Each of the 11 gallium-doped crystals below appears with its substitution energy and density of states near the Fermi level. The values come from calculations with r2SCAN in the unnamed plane-wave code.

| crystal | crystal structure | defect | substitution energy (eV) | DOS within 0.4 eV of the Fermi level (states/eV per atom) |
|---|---|---|---|---|
| TaC | rock salt | Ga-doped, cell of 54 atoms | 3.6 | 0.276 |
| CaNiGe | P4/nmm | Ga-doped, cell of 24 atoms | 0.3 | 0.712 |
| Cd4TeS3 | R-3m | Ga-doped, cell of 32 atoms | 0.7 | 0.115 |
| V3Ge | Pm-3n | Ga-doped, cell of 32 atoms | 0.7 | 1.222 |
| TiTaAl2 | P4/mmm | Ga-doped, cell of 32 atoms | 0.0 | 0.549 |
| AlCo2Si2 | P-3m1 | Ga-doped, cell of 45 atoms | 0.6 | 0.362 |
| TiTaSi4 | F222 | Ga-doped, cell of 36 atoms | 0.3 | 0.250 |
| ThRh2Si2 | I4/mmm | Ga-doped, cell of 25 atoms | 0.6 | 0.508 |
| Co4NiSi10 | R-3m | Ga-doped, cell of 45 atoms | 0.4 | 0.281 |
| CaCuO2 | P4/mmm | Ga-doped, cell of 32 atoms | -1.7 | 0.149 |
| PtTe2 | CdI2 type | Ga-doped, cell of 27 atoms | 0.8 | 0.342 |

Ga-doped Cd4TeS3 has the lowest density of states near the Fermi level of the set and Ga-doped V3Ge the highest, with 0.115 states/eV per atom and 1.222 states/eV per atom. The density of states near the Fermi level and the substitution energy show no clear relation in this table. The density of states near the Fermi level hardly separates Ga-doped TaC from Ga-doped Co4NiSi10, at 0.276 states/eV per atom and 0.281 states/eV per atom, while the substitution energy does, at 3.6 eV and 0.4 eV.

The defects are neutral, and their energies refer to atoms exchanged with the pure elements.